# Calculated minimum direct gap, volume per atom and formation energy of crystals of space group Pm

I've put the minimum direct gap, volume per atom and formation energy of 11 crystals of space group Pm into the table below. The figures come from PBEsol calculations run in VASP.

| crystal | minimum direct gap (eV) | volume per atom (Å³) | formation energy (eV/atom) |
|---|---|---|---|
| Ti2SnPb3O9 | 2.18 | 12.90 | −2.1010 |
| ZrGe2SnO6 | 2.79 | 13.70 | −1.8827 |
| KAgH2O2 | 1.09 | 13.03 | −0.9146 |
| In6AsP5 | 0.36 | 25.84 | −0.1968 |
| Zn2CdGeO4 | 1.72 | 12.85 | −1.2460 |
| MgZnCd2Te4 | 0.96 | 32.39 | −0.4781 |
| Al2GaInSbAsP2 | 0.23 | 24.24 | −0.2489 |
| AlIn2As3 | 0.24 | 26.29 | −0.2606 |
| Mg3Zn5Se8 | 1.64 | 23.80 | −0.8589 |
| Li5In3O4 | 0.59 | 14.32 | −1.2583 |
| ScAl3N4 | 3.72 | 11.32 | −1.5221 |

Broadly, the larger the volume per atom, the smaller the minimum direct gap, though the rule is not strict. Take MgZnCd2Te4 and Al2GaInSbAsP2, which do not fit: the volume per atom of MgZnCd2Te4 is larger (32.39 Å³, against 24.24 Å³ for Al2GaInSbAsP2), whilst its minimum direct gap is larger (0.96 eV, against 0.23 eV).

With a volume per atom of 24.24 Å³, Al2GaInSbAsP2 is very close to Mg3Zn5Se8 at 23.80 Å³. Their minimum direct gap is another matter, at 0.23 eV and 1.64 eV respectively. The volume per atom ranges from 11.32 Å³ for ScAl3N4 up to 32.39 Å³ for MgZnCd2Te4. The 5 crystals that contain oxygen have a mean volume per atom of 13.36 Å³, compared with 23.98 Å³ for the rest.